### Fermi velocity, lattice parameter a and density for crystals of the Cu3Au type

This table collects 7 crystals of the Cu3Au type together with their Fermi velocity, lattice parameter a and density. The values come from calculations with revPBE, run in GPAW. You do not need a calculation for the mean atomic mass: it comes straight from the formula.

| crystal | mean Fermi velocity (×10⁵ m/s) | a (Å) | density (g/cm³) | mean atomic mass (u) |
|---|---|---|---|---|
| LaPd3 | 7.13 | 4.268 | 9.8 | 114.54 |
| Pt3Sn | 2.96 | 4.075 | 17.3 | 175.99 |
| InPt3 | 3.81 | 4.066 | 17.3 | 175.01 |
| TiPd3 | 2.33 | 3.947 | 9.9 | 91.78 |
| Fe3Pt | 3.04 | 3.771 | 11.2 | 90.65 |
| GaFe3 | 2.79 | 3.694 | 7.8 | 59.31 |
| Ni3Si | 1.62 | 3.526 | 7.7 | 51.04 |

Crystals with a higher Fermi velocity mostly have a larger lattice parameter a as well. The trend is not followed by InPt3 and Pt3Sn. The Fermi velocity of InPt3 is higher (3.81 ×10⁵ m/s, against 2.96 ×10⁵ m/s for Pt3Sn), while the lattice parameter a of InPt3, at 4.066 Å, is smaller than the 4.075 Å of Pt3Sn. The highest Fermi velocity belongs to LaPd3 (7.13 ×10⁵ m/s), and the lowest to Ni3Si (1.62 ×10⁵ m/s). With revPBE, calculated volumes are usually slightly too large, so the densities come out slightly too low.